## Substitution energy and density of states near the Fermi level of point defects in crystals that contain silicon

Each row of the table is one of 13 point defects in crystals that contain silicon. The columns hold substitution energy and density of states near the Fermi level. These were obtained from calculations with PBE in Quantum ESPRESSO.

| crystal | crystal structure | defect | substitution energy (eV) | DOS within 0.4 eV of the Fermi level (states/eV per atom) |
|---|---|---|---|---|
| Si6GeC | R3 | Ga-doped, cell of 32 atoms | -0.01 | 0.13 |
| Si2GeC | P6_3mc | B-doped, cell of 32 atoms | -1.29 | 0.15 |
| SiC | Pmm2 | H-doped, +2.4% biaxial strain in the (010) plane, cell of 32 atoms | 1.95 | 0.21 |
| Pt3IrSi4 | Pm | Ni-doped, cell of 32 atoms | 0.55 | 0.24 |
| TiSiN2 | R-3m | W-doped, cell of 28 atoms | 3.11 | 0.25 |
| NiRuSi4 | P4/mmm | Pt-doped, cell of 24 atoms | -0.57 | 0.28 |
| Pd4SiGe | P-6 | Zn-doped, cell of 36 atoms | 0.35 | 0.29 |
| HfTiSi4 | F222 | Mg-doped, cell of 36 atoms | 2.59 | 0.36 |
| WSiC2 | P6_3mc | B-doped, cell of 32 atoms | 0.48 | 0.38 |
| PdPtSi | half-Heusler | Ge-doped, cell of 24 atoms | 0.81 | 0.42 |
| CoSi | CsCl type | Ru-doped, cell of 32 atoms | -0.12 | 0.65 |
| LaFeSi | P4/nmm | Co-doped, cell of 24 atoms | -0.40 | 0.80 |
| V5Si3 | P6_3/mcm | W-doped, cell of 32 atoms | 0.94 | 0.96 |

No clear tendency links the density of states near the Fermi level to the substitution energy in these data. The density of states near the Fermi level ranges from 0.13 states/eV per atom for Ga-doped Si6GeC to 0.96 states/eV per atom for W-doped V5Si3.

The workflow treats the defects as neutral. The reference for exchanged atoms is the pure elements.